## Computed band gap, mean nearest-neighbour distance and formation energy of crystals that contain tin

This data set holds 11 crystals that contain tin with their band gap, mean nearest-neighbour distance and formation energy, all calculated with MS-B86bl using VASP 6.6.1.

```
crystal,band gap (eV),mean nearest-neighbour distance (Å),formation energy (eV/atom)
Ba2TiSnO6 (Fm-3m),2.99,2.187,-2.5896
Ti3SnO8 (Immm),2.07,1.977,-2.5855
TiSnO4 (I4_1md),2.09,1.987,-2.2165
Si3SnO8 (Pmmm),3.36,1.811,-2.1075
SiSn6O8 (F-43m),1.53,1.957,-1.4419
ZrNi4Sn (F-43m),0.00,2.561,-0.4210
PtSn4 (Ccce),0.00,2.795,-0.3302
Au8Sn (I4/mmm),0.00,2.901,-0.0252
Ag8Sn (I4/mmm),0.00,2.892,-0.0231
Zn2Sn (antifluorite),0.00,2.760,0.1441
SiSn (P3m1),0.60,2.614,0.1934
```

The mean band gap was 2.41 eV for the 5 crystals that contain oxygen and 0.10 eV for the rest. Where the mean nearest-neighbour distance was larger, the band gap was mostly smaller. Ba2TiSnO6 and SiSn6O8 did not fit this. The mean nearest-neighbour distance of Ba2TiSnO6 was larger (2.187 Å against 1.957 Å), but its band gap, 2.99 eV, was larger than the 1.53 eV of SiSn6O8.